## Density of states near the Fermi level, minimum optical phonon frequency, electron mean free path at 300 K and c-axis phonon-limited resistivity at 300 K of crystals that contain titanium

The table gives calculated values for 8 crystals that contain titanium. It shows the density of states near the Fermi level, minimum optical phonon frequency, electron mean free path at 300 K and c-axis phonon-limited resistivity at 300 K. We used PBEsol in the unnamed code for all of them.

```
crystal,structure,DOS within 0.2 eV of the Fermi level (states/eV per atom),min. optical phonon at Γ (cm⁻¹),electron mean free path at 300 K (nm),c-axis phonon-limited resistivity at 300 K (μΩ cm)
TiTa3N2,P3m1,0.4,72.5,6.12,15
HfTiC2,I4_1/amd,0.1,174.2,18.21,16
HfTi3C4,P4/mmm,0.2,150.1,17.11,17
TiCu,P4/nmm,0.6,183.5,6.68,20
Ti2CuAg,P4/mmm,1.3,104.3,2.75,41
TiTa3Al2C2,P3m1,0.3,68.5,8.64,63
TiAlWC,P-6m2,0.5,68.3,3.65,67
Ti3Al2WC2,P3m1,0.4,86.8,9.16,176
```

The electron mean free path at 300 K and the density of states near the Fermi level tend to move in opposite directions. A crystal with a longer electron mean free path at 300 K usually has a lower density of states near the Fermi level. The trend does not hold for TiCu and TiTa3N2. TiCu has an electron mean free path at 300 K of 6.68 nm and TiTa3N2 one of 6.12 nm. Still, the density of states near the Fermi level of TiCu is higher: 0.6 states/eV per atom against 0.4 states/eV per atom. Of all the crystals, Ti2CuAg has the highest density of states near the Fermi level (1.3 states/eV per atom). HfTiC2 has the lowest density of states near the Fermi level (0.1 states/eV per atom). Of the crystals in the table, 5 contain carbon. On average, their density of states near the Fermi level is 0.3 states/eV per atom. For the remaining ones it is 0.8 states/eV per atom.